Calculated with HSE06 in VASP, the minimum direct gaps of 11 crystals that contain tin are collected in the table below. All geometries come from an earlier relaxation with r2SCAN+rVV10. The mean atomic mass is not a calculated result. It follows directly from the formula.

\begin{tabular}{lrrr}
\hline
crystal & structure & mean atomic mass (u) & minimum direct gap (eV) \\
\hline
Ge3SnO6 & R3 & 43.3 & 4.23 \\
SnPb5O8 & P-1 & 91.6 & 3.72 \\
Si3SnO6 & R3 & 29.9 & 2.99 \\
MgSn3O4 & Amm2 & 55.6 & 2.93 \\
ZnSn3O4 & Amm2 & 60.7 & 2.77 \\
GeSnS4 & P-3m1 & 53.3 & 1.90 \\
Sn8TeO7 & Cm & 74.3 & 1.86 \\
SnS & Cmcm & 75.4 & 1.15 \\
SnTe & Cmc2\_1 & 123.2 & 1.08 \\
GeSnTeSe & Pm & 99.5 & 1.06 \\
SnSb2Te2Se2 & R3m & 110.8 & 0.22 \\
\hline
\end{tabular}

Where minimum direct gap is larger, mean atomic mass is usually lower. Compare SnPb5O8 with GeSnS4. The minimum direct gap of SnPb5O8 is larger (3.72 eV against 1.90 eV), yet its mean atomic mass (91.6 u) is higher than that of GeSnS4 (53.3 u). The largest minimum direct gap in the table belongs to Ge3SnO6 (4.23 eV), the smallest to SnSb2Te2Se2 (0.22 eV). Averaged over the 6 crystals that contain oxygen, the minimum direct gap is 3.08 eV, against 1.08 eV for the rest.